### Calculated band gap, ionisation energy and electron affinity for films that contain selenium

The table below lists the band gap, ionisation energy and electron affinity of 6 films that contain selenium, calculated with PBEsol in CP2K 2026.2. Each crystal structure had first been relaxed with HSE06, and these calculations build on that.

| crystal | crystal structure | film | band gap (eV) | ionisation energy (eV) | electron affinity (eV) |
|---|---|---|---|---|---|
| La2SeNF(010) | C2/m | 8.1 Å | 1.87 | 3.943 | 2.08 |
| ZnAl4As4Se(11-20) | R3m | 4.0 Å | 1.99 | 5.551 | 3.56 |
| SrAlGaSe4(100) | P4/nbm | 7.7 Å | 2.35 | 6.210 | 3.86 |
| Cd4HgTe4Se(100) | Imm2 | 6.8 Å | 1.37 | 5.234 | 3.87 |
| ZnCd4Te4Se(100) | I-4m2 | 6.7 Å | 1.30 | 5.199 | 3.90 |
| CdHg2Se2S(100) | Cmc2_1 | 12.8 Å | 0.77 | 5.490 | 4.72 |

- A larger electron affinity tends to come with a smaller band gap in this table.
- SrAlGaSe4(100) and La2SeNF(010) go against this: SrAlGaSe4(100) has an electron affinity of 3.86 eV and La2SeNF(010) one of 2.08 eV, but the band gap is 2.35 eV for SrAlGaSe4(100) and 1.87 eV for La2SeNF(010), so that of SrAlGaSe4(100) is larger.
- The 3 crystals that contain cadmium have a mean band gap of 1.15 eV, the others one of 2.07 eV.
- Although the electron affinity is almost the same for SrAlGaSe4(100) and ZnCd4Te4Se(100), at 3.86 eV and 3.90 eV, the band gap differs clearly: 2.35 eV against 1.30 eV.